### Distance to the site's neighbours, substitution energy and change in volume per atom computed for molybdenum-doped crystals

For 14 molybdenum-doped crystals, the distance to the site's neighbours, substitution energy and change in volume per atom were calculated at the PET-OMat-S level using UPET 0.3.1. The results are collected in the following table.

```
crystal,crystal structure,defect,mean distance to neighbours (Å),substitution energy (eV),change in volume (%)
InN,wurtzite,"Mo-doped, cell of 36 atoms",1.96,0.6,0.53
TaNbN,P3m1,"Mo-doped, cell of 27 atoms",2.17,1.0,-0.47
HfTiC2,Pmmn,"Mo-doped, cell of 32 atoms",2.21,1.2,-0.22
ZrTiN2,Amm2,"Mo-doped, cell of 24 atoms",2.25,2.7,0.22
Cu2ZnSnSe4,I-4,"Mo-doped, cell of 32 atoms",2.43,2.2,2.54
HfCo2,cubic Laves,"Mo-doped, cell of 24 atoms",2.45,0.6,2.21
AlCo,CsCl type,"Mo-doped, cell of 32 atoms",2.48,1.9,1.49
Fe2Ni,I4/mmm,"Mo-doped, −2% biaxial strain in the (001) plane, cell of 27 atoms",2.55,0.4,0.76
V7Co,Im-3m,"Mo-doped, cell of 32 atoms",2.58,-0.1,0.62
ScFeGe,P-62m,"Mo-doped, cell of 27 atoms",2.63,0.8,1.55
PtRu,P4/mmm,"Mo-doped, −1.6% biaxial strain in the (001) plane, cell of 32 atoms",2.72,-1.0,0.42
PbSe,rock salt,"Mo-doped, cell of 32 atoms",2.74,2.4,-1.74
Au,fcc,"Mo-doped, cell of 27 atoms",2.91,1.4,-0.19
Nb3Al,Pm-3n,"Mo-doped, cell of 32 atoms",3.00,-0.1,-0.59
```

The distance to the site's neighbours and the change in volume per atom show no clear relation in this table. Mo-doped PtRu and Mo-doped PbSe have nearly the same distance to the site's neighbours, 2.72 Å and 2.74 Å, but clearly different changes in volume per atom: 0.42 % and -1.74 %. The mean change in volume per atom is 1.44 % over the 3 crystals that contain cobalt and 0.26 % over the rest. Reading down the change in volume per atom column, the largest value is that of Mo-doped Cu2ZnSnSe4, 2.54 %, and the smallest value is that of Mo-doped PbSe, -1.74 %.

The defect energies are for neutral defects, with atoms exchanged with the pure elements.